## The substitution energy and change in volume per atom of sulfur-doped crystals

The table below lists the substitution energy and change in volume per atom of 12 sulfur-doped crystals, all calculated with SevenNet-0 in SevenNet.

| crystal | crystal structure | defect | substitution energy (eV) | change in volume (%) |
|---|---|---|---|---|
| SrSiO3 | cubic perovskite | S-doped, cell of 40 atoms | 4.00 | 7.578 |
| ScAl5N6 | R3 | S-doped, cell of 24 atoms | 0.90 | 5.442 |
| Si5GeN8 | Pm | S-doped, cell of 28 atoms | 3.13 | 4.129 |
| GaAgO2 | R-3m | S-doped, cell of 28 atoms | 2.36 | 3.817 |
| AlB2N3 | Imm2 | S-doped, cell of 30 atoms | 3.51 | 3.808 |
| KNbO3 | P4mm | S-doped, cell of 40 atoms | 3.37 | 3.305 |
| Hf3CN2 | P2/m | S-doped, cell of 24 atoms | 1.65 | 3.161 |
| TiTaCN | R3m | S-doped, cell of 28 atoms | 0.34 | 2.463 |
| Hf3TiC2N2 | P4mm | S-doped, cell of 32 atoms | 1.08 | 2.317 |
| Al5BP2N4 | P3m1 | S-doped, cell of 48 atoms | -0.01 | -0.287 |
| In3AsP2 | I-4m2 | S-doped, cell of 30 atoms | -0.55 | -0.468 |
| Al4GaInAs6 | C222 | S-doped, cell of 24 atoms | -0.49 | -1.384 |

On the whole, crystals with a higher substitution energy also have a larger change in volume per atom, although the pattern is not perfect. S-doped KNbO3 and S-doped ScAl5N6 are a case where the tendency fails, since S-doped KNbO3 has the higher substitution energy (3.37 eV compared with 0.90 eV) but a change in volume per atom that is smaller (3.305 % compared with 5.442 %). A further exception is found with S-doped AlB2N3 and S-doped Si5GeN8. Here S-doped AlB2N3 has the higher substitution energy (3.51 eV against 3.13 eV), yet its change in volume per atom is smaller than that of S-doped Si5GeN8 (3.808 % against 4.129 %). S-doped SrSiO3 comes out with the largest change in volume per atom in the table, 7.578 %, whilst S-doped Al4GaInAs6 has the smallest change in volume per atom, -1.384 %.

The defect energies are for neutral defects, with atoms exchanged with the pure elements.